Computed outward shift of the neighbours and maximum shift of a host atom in nitrogen vacancies

Here I collect 12 nitrogen vacancies together with their outward shift of the neighbours and maximum shift of a host atom. All values come from my own PBEsol calculations in the unnamed plane-wave code.

```
crystal,crystal structure,defect,mean outward shift of neighbours (Å),max. shift of a host atom (Å)
Si5GeN8,Pm,"N vacancy (site 5 of 8), cell of 27 atoms",-0.135,0.37
GaIn5N6,P3m1,"N vacancy (site 2 of 6), cell of 35 atoms",-0.084,0.10
AlGa6P4N3,R3m,"N vacancy (site 2 of 3), cell of 55 atoms",-0.065,0.48
ScAlN2,Pna2_1,"N vacancy (site 1 of 2), cell of 31 atoms",-0.035,0.07
Al4Ga2P3N3,P3m1,"N vacancy (site 1 of 3), cell of 47 atoms",-0.023,0.44
AlN,wurtzite,"N vacancy, cell of 47 atoms",-0.019,0.08
Si3GeSn2N8,Pm,"N vacancy (site 3 of 8), cell of 27 atoms",-0.001,0.13
ScInN2,R-3m,"N vacancy, cell of 27 atoms",0.023,0.12
MoN,P6_3mc,"N vacancy (site 2 of 2), cell of 31 atoms",0.031,0.10
Lu3InN4,C2/m,"N vacancy (next to 2 In and 4 Lu), cell of 31 atoms",0.051,0.12
TiNbCN,P-6m2,"N vacancy (next to 1 Nb and 4 Ti), cell of 35 atoms",0.088,0.10
Zr4CN3,P4/mmm,"N vacancy (site 2 of 2), +2.4% biaxial strain in the (001) plane, cell of 31 atoms",0.101,0.11
```

I find the largest outward shift of the neighbours for the N vacancy in Zr4CN3, at 0.101 Å, and the smallest for the N vacancy in Si5GeN8, at −0.135 Å. Here outward shift of the neighbours and maximum shift of a host atom do not follow each other in any obvious way. Of the crystals in the table, 3 contain gallium. Their mean outward shift of the neighbours is −0.057 Å, against 0.012 Å for the remaining ones.